# Results for crystals of three elements: band gap and net spin moment per atom

The table lists band gap and net spin moment per atom for 9 crystals of three elements, calculated with LDA+U in GPAW 26.7.0. These calculations use structures relaxed with rev-vdW-DF2. Only the mean atomic mass is not a calculated quantity, as it is set by the formula.

```
crystal,structure,mean atomic mass (u),band gap (eV),net moment per atom (μB)
NiSiF6,P4/mmm,25.1,1.59,0.2
MnSeO4,Cmcm,33.0,0.87,0.8
MnSeO4,Pnma,33.0,0.88,0.8
MgCu3O4,Amm2,34.9,0.00,0.4
MnPO3,C2/m,26.8,2.84,0.0
MnPTe3,C2/m,93.7,0.00,0.0
FeClO,Pmmn,35.8,0.97,1.7
CuSn7O8,Cm,63.9,0.00,0.1
Li2Co3F8,R-3m,26.4,0.00,0.7
```

MnPO3 and Li2Co3F8 have nearly the same mean atomic mass (26.8 u, 26.4 u) but clearly different net spin moments per atom (0.0 μB, 0.7 μB). The mean atomic mass and the net spin moment per atom show no clear relation in this table.